For 9 crystals that contain indium, the maximum atomic spin moment and density of states near the Fermi level were calculated with PBE+D3(BJ) in GPAW. The results are given in the following table. The mean atomic mass listed in the table is obtained from the formula and not from the calculations.

| crystal | mean atomic mass (u) | max. spin moment of an atom (μB) | DOS within 0.2 eV of the Fermi level (states/eV per atom) |
|---|---|---|---|
| VInAs2Cl2 (Amm2) | 64 | 0.95 | 0.52 |
| VInSe2S2 (P3m1) | 65 | 0.84 | 0.58 |
| VInSe2S2 (P-6m2) | 65 | 0.60 | 0.65 |
| VInSe2S2 (Cm) | 65 | 1.66 | 0.26 |
| VInSe4 (P2/m) | 80 | 0.61 | 0.55 |
| VInTe2Se2 (P-6m2) | 96 | 1.08 | 0.65 |
| VInTe3 (P3m1) | 110 | 1.96 | 0.64 |
| VInTe4 (P2/m) | 113 | 0.98 | 0.76 |
| VInTe4 (P-6m2) | 113 | 1.39 | 0.73 |

A tendency is apparent: where the mean atomic mass is higher, the density of states near the Fermi level is usually higher as well. This does not hold for VInSe4 and VInSe2S2 (P-6m2). The mean atomic mass is 80 u for VInSe4 and 65 u for VInSe2S2 (P-6m2), whereas the density of states near the Fermi level is 0.55 states/eV per atom for VInSe4 and 0.65 states/eV per atom for VInSe2S2 (P-6m2), so that the density of states near the Fermi level of VInSe4 is lower. A close match in mean atomic mass does not imply a close match in density of states near the Fermi level. The mean atomic mass of VInAs2Cl2 is 64 u and that of VInSe2S2 (Cm) is 65 u, while the corresponding densities of states near the Fermi level are 0.52 states/eV per atom and 0.26 states/eV per atom.